For 12 crystals of space group Cmmm we calculated the density and volume per atom with PBE+U in SIESTA, and the results are gathered in the table below. The mean atomic mass is not a result of the calculations but follows directly from the chemical formula. The calculations cannot confirm that all of these crystals can be produced, and some of them have so far existed only on paper.

```
crystal     density (g/cm³)  volume per atom (Å³)  mean atomic mass (u)
ZrTi3S8               3.203                21.226                    41
MnNiF4                4.226                12.417                    32
ZrTi3O8               4.380                11.463                    30
ZrTiO4                4.674                12.026                    34
TiGeO4                4.875                10.474                    31
SiGeO4                5.058                 9.012                    27
HfTi3O8               5.456                11.415                    38
Ba3Ti2SnO9            6.171                13.820                    51
Ba3Zr2SnO9            6.294                15.077                    57
ZrHfO4                7.128                12.956                    56
HfGeO4                7.616                11.451                    53
BaSrHf2O6             7.762                14.503                    68
```

The largest volume per atom in the table belongs to ZrTi3S8 (21.226 Å³), and the smallest to SiGeO4 (9.012 Å³). As a rule of thumb for this table, a larger volume per atom goes along with a higher mean atomic mass, though not in every case.

ZrTi3S8 and ZrHfO4 break the pattern: ZrTi3S8 has the larger volume per atom of the two (21.226 Å³ versus 12.956 Å³), and still its mean atomic mass (41 u) is lower than that of ZrHfO4 (56 u). A further exception is found in MnNiF4 and HfGeO4, where MnNiF4 has the larger volume per atom of the two (12.417 Å³ versus 11.451 Å³) while its mean atomic mass (32 u) is lower than that of HfGeO4 (53 u). Although the volume per atom of ZrTi3O8 (11.463 Å³) is almost equal to that of HfGeO4 (11.451 Å³), the two crystals differ markedly in mean atomic mass: 30 u against 53 u.